Calculated formation energy and maximum atomic spin moment for crystals that contain oxygen

This file holds formation energy and maximum atomic spin moment for 11 crystals that contain oxygen. The values come from r2SCAN calculations run in VASP 6.6.1. The mean atomic mass is not a calculated result. It follows from the formula. Some of these crystals exist only on paper. The calculations do not show which ones can be made.

| crystal | structure | formation energy (eV/atom) | mean atomic mass (u) | max. spin moment of an atom (μB) |
|---|---|---|---|---|
| FeRuSb2O6 | R3 | -1.2400 | 49.6 | 4.0 |
| LiCr3O8 | Pnnm | -1.9578 | 24.2 | 2.7 |
| Ca2NiWO6 | I4/m | -2.6202 | 41.9 | 1.7 |
| MnFeH2O4 | Pmc2_1 | -1.5780 | 22.1 | 4.0 |
| TiVPb2O6 | P4/mmm | -2.3407 | 60.9 | 1.0 |
| SrMnInO4 | I4mm | -2.1426 | 45.9 | 3.6 |
| ZrNiO3 | R-3 | -2.6305 | 39.6 | 1.7 |
| HfVMo2O8 | C222 | -2.5715 | 45.8 | 1.6 |
| BaSr2Fe3O9 | P-3m1 | -2.2636 | 41.6 | 3.4 |
| V2IrRuO6 | R3 | -1.7519 | 49.1 | 1.7 |
| KHf2TiO6 | Amm2 | -3.2106 | 54.0 | 0.9 |

3 crystals in the table contain iron. Their mean maximum atomic spin moment is 3.8 μB, against 1.9 μB for the rest. The table shows a trend. Where the formation energy is higher, the maximum atomic spin moment is mostly larger. The trend does not hold for TiVPb2O6 and ZrNiO3. Formation energy: -2.3407 eV/atom for TiVPb2O6, -2.6305 eV/atom for ZrNiO3. Maximum atomic spin moment: 1.0 μB for TiVPb2O6, 1.7 μB for ZrNiO3. So TiVPb2O6 has the higher formation energy, but its maximum atomic spin moment is smaller. This also happens for V2IrRuO6 and BaSr2Fe3O9. V2IrRuO6 has a higher formation energy than BaSr2Fe3O9 (-1.7519 eV/atom vs. -2.2636 eV/atom). Its maximum atomic spin moment is still smaller than that of BaSr2Fe3O9 (1.7 μB vs. 3.4 μB).